Debye temperature and longitudinal speed of sound of crystals of space group P-6m2 that contain oxygen

The table below lists the Debye temperature and longitudinal speed of sound of 8 crystals of space group P-6m2 that contain oxygen, which I calculated with PET-OMat-S in UPET.

```
crystal,elastic Debye temperature (K),longitudinal speed of sound (km/s)
AlGaIn2O6,535.0,6.82
ScGaIn2O6,478.6,6.49
MnIn2FeO6,467.2,6.40
LuGaIn2O6,394.1,5.60
YGaIn2O6,392.3,5.85
LaScO3,363.3,6.12
LaLuO3,285.7,4.94
KHgCO3F,245.5,3.91
```

Longitudinal speed of sound and Debye temperature broadly move together. Most crystals with a higher longitudinal speed of sound also have a higher Debye temperature. An example against the trend: LaScO3 has a higher longitudinal speed of sound than LuGaIn2O6, 6.12 km/s compared with 5.60 km/s, and still a lower Debye temperature, 363.3 K compared with 394.1 K. Crystals that contain indium (5 of them) average 6.23 km/s in longitudinal speed of sound, while the remaining ones average 4.99 km/s. I find the highest longitudinal speed of sound for AlGaIn2O6, 6.82 km/s, and the lowest longitudinal speed of sound for KHgCO3F, 3.91 km/s.